We report the band gaps of 7 crystals that contain bismuth, calculated at the r2SCAN+SOC level with VASP 6.6.1. Before the calculations, the structures were relaxed using PBE. Mean atomic masses are taken from the chemical formulas rather than from the calculations.

```
crystal     structure  mean atomic mass (u)  band gap (eV)
GaAuBi2        P4/mmm                171.16          0.000
AlGaBi2        P4/mmm                128.67          0.000
GaTlBi2        P4/mmm                173.02          0.000
Cs2Mg2BiSb       P4mm                107.53          0.672
Rb2Mg2BiSb       P4mm                 91.71          0.757
K2Mg2BiSb        P4mm                 76.26          0.906
NaBiSeS           R3m                 85.75          1.151
```

The band gap drops steadily as one element is replaced by the next heavier one in its group (K2Mg2BiSb 0.906 eV, Rb2Mg2BiSb 0.757 eV, Cs2Mg2BiSb 0.672 eV). Crystals with a larger band gap tend to have a lower mean atomic mass. NaBiSeS and K2Mg2BiSb go against this trend: NaBiSeS has the larger band gap of the two (1.151 eV against 0.906 eV), yet its mean atomic mass is higher (85.75 u against 76.26 u). The mean band gap comes to 0.000 eV across the 3 crystals that contain gallium, and to 0.872 eV across the others. Whether each of these crystals can actually be made is not settled by such calculations, and some are known only on paper.